Calculations with MACE at the MACE-MPA-0 level furnish the lattice parameter b and longitudinal speed of sound of the 7 crystals of space group Pc that contain sulfur collected in the following table.

```
crystal     b (Å)  longitudinal speed of sound (km/s)
HfVS4       6.173                                 3.9
ZrVS4       6.245                                 5.5
Ga2Cu2Te3S  8.385                                 3.8
HfTiS4      6.260                                 4.7
Fe2GeSeS2   5.679                                 6.1
Li2MgSnS4   6.915                                 4.7
Fe2SbAsS2   5.776                                 6.1
```

- The extremes of lattice parameter b are found in Ga2Cu2Te3S (8.385 Å) and Fe2GeSeS2 (5.679 Å).
- In most cases, the crystal with the larger lattice parameter b of a given pair is the one with the lower longitudinal speed of sound.
- Compare HfTiS4 with HfVS4. With 6.260 Å against 6.173 Å, HfTiS4 has a larger lattice parameter b, yet its longitudinal speed of sound of 4.7 km/s is higher than the 3.9 km/s of HfVS4.